### Bismuth-doped crystals: substitution energy and distance to the site's neighbours

For 12 bismuth-doped crystals, I calculated substitution energy and distance to the site's neighbours with MACE-MPA-0 in MACE, and the table collects them.

```
crystal,crystal structure,defect,substitution energy (eV),mean distance to neighbours (Å)
WSi2,P6_222,"Bi-doped, cell of 27 atoms",4.882,2.745
Si3N4,I-43d,"Bi-doped, cell of 28 atoms",6.064,2.199
TiSi2O6,C222,"Bi-doped, cell of 36 atoms",7.351,2.146
Nb4Co4Sn3Pb,P-43m,"Bi-doped, cell of 24 atoms",0.932,2.591
Cu2ZnSnS4,I-42m,"Bi-doped, cell of 32 atoms",1.866,2.717
La2Sb,I4/mmm,"Bi-doped, cell of 30 atoms",0.488,3.432
HfTe2,–,"Bi-doped, sheet, cell of 36 atoms",1.639,3.049
MgSiO3,R-3,"Bi-doped, cell of 40 atoms",6.900,2.320
Zn2SeS,P-4m2,"Bi-doped, −0.8% biaxial strain in the (001) plane, cell of 32 atoms",2.754,2.602
BaCaSb4,Pm,"Bi-doped, cell of 24 atoms",0.079,3.035
MgTiSnTe4,–,"Bi-doped, sheet, cell of 28 atoms",0.401,3.060
SrSnO3,Imma,"Bi-doped, cell of 30 atoms",2.367,2.197
```

Mostly, the crystals with a larger distance to the site's neighbours show a lower substitution energy. Not every crystal follows the trend. For Bi-doped WSi2 the distance to the site's neighbours is 2.745 Å, larger than the 2.591 Å of Bi-doped Nb4Co4Sn3Pb, and still its substitution energy (4.882 eV) is higher than that of Bi-doped Nb4Co4Sn3Pb (0.932 eV). Another case that goes against the trend is Bi-doped La2Sb versus Bi-doped BaCaSb4. Bi-doped La2Sb has the larger distance to the site's neighbours (3.432 Å against 3.035 Å), yet its substitution energy of 0.488 eV is higher than the 0.079 eV of Bi-doped BaCaSb4.

Energies refer to neutral defects, with atoms exchanged with the pure elements.